Point defects in crystals that contain cobalt, with calculated outward shift of the neighbours, maximum shift of a host atom and defect formation energy

Calculated data: outward shift of the neighbours, maximum shift of a host atom and defect formation energy of 8 point defects in crystals that contain cobalt. Method: r2SCAN+rVV10. Program: unnamed code.

```
crystal   crystal structure                                              defect  mean outward shift of neighbours (Å)  max. shift of a host atom (Å)  defect formation energy (eV)
ThCoSi3                I4mm                 Th-on-Co antisite, cell of 25 atoms                                 0.337                           0.99                         7.452
Al3CoRu2               Cmmm         Al vacancy (14-fold site), cell of 23 atoms                                -0.023                           0.12                         4.713
CoAgO2             P6_3/mmc                         O vacancy, cell of 31 atoms                                -0.197                           0.63                         3.846
Ta4Co3               P6/mmm         Ta vacancy (15-fold site), cell of 27 atoms                                 0.016                           0.14                         3.809
Al4CoIr2               R-3m  Ir-on-Al antisite (13-fold site), cell of 28 atoms                                 0.010                           0.10                         2.490
TiCoSb         half-Heusler                        Co vacancy, cell of 23 atoms                                -0.038                           0.05                         2.164
Al5Co4Pt             P4/mmm          Co vacancy (site 2 of 2), cell of 39 atoms                                -0.045                           0.10                         1.370
LiSc2Co             Heusler                 Li-on-Sc antisite, cell of 32 atoms                                -0.019                           0.11                         1.323
```

The Th-on-Co antisite in ThCoSi3 has the highest defect formation energy in the table, 7.452 eV. The Li-on-Sc antisite in LiSc2Co has the lowest defect formation energy, 1.323 eV. There is a tendency here. Crystals with a higher defect formation energy usually have a larger maximum shift of a host atom. The Co vacancy in TiCoSb goes against this: its defect formation energy is higher than that of the Li-on-Sc antisite in LiSc2Co (2.164 eV against 1.323 eV), yet its maximum shift of a host atom is smaller (0.05 Å against 0.11 Å). The O vacancy in CoAgO2 and the Ta vacancy in Ta4Co3 have nearly the same defect formation energy, 3.846 eV and 3.809 eV. Their maximum shift of a host atom differs clearly: 0.63 Å for the O vacancy in CoAgO2, 0.14 Å for the Ta vacancy in Ta4Co3.

The energies listed assume neutral defects and the pure elements as the source and sink of atoms.